Listed here are 13 point defects in crystals that contain nickel with their maximum atomic spin moment, outward shift of the neighbours and maximum shift of a host atom, calculated at the PBEsol level using Quantum ESPRESSO.

```
crystal,crystal structure,defect,max. spin moment of an atom (μB),mean outward shift of neighbours (Å),max. shift of a host atom (Å)
CoNi,R-3m,"Co-on-Ni antisite, cell of 32 atoms",1.73,0.0,0.01
FeNi,R-3m,"Ni-on-Fe antisite, cell of 32 atoms",2.55,0.0,0.01
MnFeNi6,Fm-3m,"Fe-on-Mn antisite, cell of 32 atoms",3.11,0.0,0.01
CoNi3Pd4,R-3m,"Ni-on-Co antisite, cell of 32 atoms",2.07,0.0,0.02
Ni6SiGe,P4/mmm,"Ni-on-Ge antisite, cell of 32 atoms",0.67,0.0,0.02
Ni,fcc,"Ni vacancy, cell of 26 atoms",0.70,0.0,0.03
FeNiPt2,P4/mmm,"Fe-on-Pt antisite, cell of 32 atoms",3.17,0.0,0.05
Al3CoNiIr,P4mm,"Ir-on-Co antisite, cell of 24 atoms",0.46,0.0,0.06
Fe3Co2Ni,P4/mmm,"Fe vacancy (next to 8 Co and 6 Fe), cell of 23 atoms",2.75,0.0,0.07
NiO,R-3m,"O vacancy, cell of 27 atoms",1.26,-0.1,0.14
MnNiSb,half-Heusler,"Sb-on-Ni antisite, cell of 24 atoms",3.53,0.3,0.31
CsNiF3,P6_3/mmc,"Ni vacancy, cell of 29 atoms",1.88,0.3,0.43
NiCuPt,half-Heusler,"Cu vacancy, cell of 23 atoms",0.74,-0.2,0.66
```

No clear trend links the maximum shifts of a host atom in the table to the maximum atomic spin moments.